This table collects calculated volumes per atom for 15 crystals that contain platinum, obtained with PBE in VASP 6.6.1. The mean atomic mass is not a result of the calculations but follows from the formula.

```
crystal,structure,volume per atom (Å³),mean atomic mass (u)
LuPtSb,half-Heusler,23.4,164
DyY2Mn9Pt2,C2/m,16.1,87
NiCuPt2,P-6m2,13.9,128
CoPdPt2Si4,Pm,14.3,83
Mg3Cr6CdPt5,R3m,19.2,98
AuPt3Sn2Bi2,P3m1,23.1,180
Cr4Pt2B,Fd-3m,12.9,87
Cu6PtAs,Fm-3m,13.1,81
AuPtSn8,C222,25.6,134
Ti2ZnPt,P4/mmm,15.8,89
Ti2Pt2SiGe,P-4m2,17.5,98
PtIr3SiGe3,Pm,15.8,127
NiCu2Pt,I4/mmm,12.7,95
Sc3Co2PtSn3,P-62m,18.5,89
PtRhPb4,I422,23.7,188
```

The values of volume per atom span from 25.6 Å³ for AuPtSn8 down to 12.7 Å³ for NiCu2Pt. In general, the mean atomic mass is higher where the volume per atom is larger. Sc3Co2PtSn3 has a larger volume per atom than NiCuPt2, 18.5 Å³ against 13.9 Å³. Its mean atomic mass is nevertheless lower, 89 u against 128 u. The 3 crystals that contain tin have a mean volume per atom of 22.4 Å³. The others have a mean volume per atom of 16.5 Å³. Volumes from PBE are usually slightly larger than measured volumes. Densities from PBE are correspondingly slightly too low. Calculations of this kind do not show whether all of these crystals can be made. Some of them exist only on paper.